The table below lists the band gaps I have calculated so far for 7 crystals of space group R3m that contain arsenic, using PBEsol in SIESTA. All structures were relaxed beforehand with r2SCAN, and I kept them fixed for the calculations reported here. I list the mean atomic mass for reference. It comes from the chemical formula, not from the calculations.

| crystal | band gap (eV) | mean atomic mass (u) |
|---|---|---|
| Ga3B2As5 | 0.180 | 60.5 |
| Al3B2As2P3 | 0.472 | 34.5 |
| In7As6P | 0.000 | 91.7 |
| GaIn3As4 | 0.000 | 89.2 |
| Ga7As6P | 0.599 | 69.2 |
| Al7Sb6As | 0.486 | 71.0 |
| Al2Ga5Bi3As4 | 0.000 | 94.9 |

On the whole, a lower mean atomic mass is mostly found in the crystals whose band gap is larger. The trend fails for Ga7As6P and Al3B2As2P3. Ga7As6P leads in band gap, 0.599 eV to 0.472 eV, and yet its mean atomic mass of 69.2 u is higher than the 34.5 u of Al3B2As2P3.